The table below lists the change in volume per atom and maximum atomic spin moment of 13 point defects in crystals that contain arsenic, all calculated with PBE in VASP 6.6.1.

| crystal | crystal structure | defect | change in volume (%) | max. spin moment of an atom (μB) |
|---|---|---|---|---|
| SrCo2As2 | I4/mmm | 25% Si | -3.28 | 0.590 |
| BaCr2As2 | I4/mmm | Sr-doped, cell of 25 atoms | -1.18 | 2.543 |
| LiFeAs | P4/nmm | 25% Zn | -1.04 | 0.000 |
| CuAsS | Pnma | Co-doped, cell of 24 atoms | -0.98 | 1.475 |
| BaMn2As2 | I4/mmm | Si-doped, cell of 25 atoms | -0.06 | 2.134 |
| Cd2As2O7 | C2/m | N-doped, cell of 33 atoms | 0.27 | 0.489 |
| MgVAs2 | P6_3/mmc | Ag-doped, cell of 32 atoms | 0.53 | 0.874 |
| Ti2InFe4As | R-3m | Pb-doped, cell of 32 atoms | 0.73 | 0.153 |
| Sb2AsPO10 | C2 | Mo-doped, cell of 28 atoms | 1.05 | 0.786 |
| CeAsS | P4/nmm | 25% Se | 2.39 | 0.658 |
| MgAs2H4O8 | P-1 | Si-doped, cell of 30 atoms | 2.45 | 0.262 |
| KMg3ZnAsO3 | Amm2 | Si-doped, cell of 36 atoms | 3.78 | 0.209 |
| EuAgAs | P6_3/mmc | 25% Sn | 3.82 | 6.562 |

The maximum atomic spin moment spans from 0.000 μB for LiFeAs with 25% Zn up to 6.562 μB for EuAgAs with 25% Sn. In this table, the change in volume per atom and the maximum atomic spin moment show no clear relation to each other. The change in volume per atom hardly separates Si-doped KMg3ZnAsO3 from EuAgAs with 25% Sn (3.78 % against 3.82 %), while the maximum atomic spin moment does, at 0.209 μB and 6.562 μB.